Here we compare 9 crystals that contain arsenic in terms of their density, shear modulus and longitudinal speed of sound. The values were computed with GFN1-xTB, using tblite 0.8.0. These results say nothing about whether the crystals can all be made. Some of them exist only on paper.

| crystal | structure | density (g/cm³) | shear modulus (GPa) | longitudinal speed of sound (km/s) |
|---|---|---|---|---|
| AlGa2AsP2 | I-4m2 | 3.74 | 35.3 | 5.480 |
| Al5GaAs3P3 | Pmm2 | 3.34 | 33.4 | 5.818 |
| Al2AsP | P3m1 | 3.09 | 33.0 | 6.027 |
| Al2Ga2InAs2P3 | Cm | 4.03 | 32.8 | 5.258 |
| Al5As3P2 | Imm2 | 3.26 | 32.5 | 5.855 |
| Al3As2P | Imm2 | 3.37 | 31.7 | 5.733 |
| AlGa3In2As3P3 | Cm | 4.61 | 29.6 | 4.775 |
| Al3Ga2InAs3P3 | P1 | 3.99 | 26.8 | 4.990 |
| In5As2P3 | C2 | 5.00 | 20.7 | 4.215 |

As a rule, crystals with a higher longitudinal speed of sound tend to have a lower density, though the tendency is not strict. One exception is Al2Ga2InAs2P3: its longitudinal speed of sound of 5.258 km/s is higher than that of Al3Ga2InAs3P3 (4.990 km/s), but its density, 4.03 g/cm³, is higher than the 3.99 g/cm³ of Al3Ga2InAs3P3. The density spans a range from 3.09 g/cm³ for Al2AsP to 5.00 g/cm³ for In5As2P3. Averaged over the 4 crystals that contain indium, the density is 4.41 g/cm³, compared with 3.36 g/cm³ for the remaining ones.